**Worked example: elastic constant C11, elastic constant C33, Poisson's ratio and volume per atom of crystals that contain cobalt**

The following table contains calculated values of elastic constant C11, elastic constant C33, Poisson's ratio and volume per atom for 13 crystals that contain cobalt. The calculations were carried out in UPET with PET-OMat-S.

| crystal | C11 (GPa) | C33 (GPa) | Poisson's ratio | volume per atom (Å³) |
|---|---|---|---|---|
| Mn2CoCuSn2 (P-6m2) | 138.72 | 161 | 0.429 | 15.4 |
| CoPtGe (half-Heusler) | 223.69 | 254 | 0.376 | 15.2 |
| FeCo3Ni3Pd (P4mm) | 240.28 | 250 | 0.313 | 11.5 |
| Mn2CoPd (P4/mmm) | 200.57 | 209 | 0.313 | 13.5 |
| Fe2Co3Pd3 (P-4m2) | 158.11 | 191 | 0.308 | 13.0 |
| Al3Co3CuPt (P4mm) | 230.88 | 224 | 0.305 | 12.2 |
| Al3Co4Si (R3) | 278.89 | 305 | 0.290 | 11.7 |
| Ti2Co2SiGe (P-6) | 269.37 | 250 | 0.288 | 13.4 |
| Li2TiCoAs2 (P-4m2) | 101.97 | 99 | 0.288 | 16.0 |
| TaNbCo9W (R3m) | 401.59 | 424 | 0.278 | 11.9 |
| Co5NiRu2 (P4/mmm) | 343.42 | 230 | 0.245 | 11.6 |
| MgCoO2 (R-3m) | 289.76 | 301 | 0.214 | 9.7 |
| Mn2Co5Pt (P4/mmm) | 368.92 | 226 | 0.198 | 11.4 |

In general, the Poisson's ratio tends to be lower where the elastic constant C11 is higher. This is a tendency, not a strict rule. Not all crystals follow the trend, as FeCo3Ni3Pd and Li2TiCoAs2 show. The elastic constant C11 is higher for FeCo3Ni3Pd (240.28 GPa versus 101.97 GPa), but the Poisson's ratio of FeCo3Ni3Pd, 0.313, is higher than that of Li2TiCoAs2, 0.288. For Mn2CoCuSn2, the Poisson's ratio is highest in the table, at 0.429. For Mn2Co5Pt, it is lowest, at 0.198. These results do not indicate whether each crystal can be made. Some of the crystals have so far been described only on paper.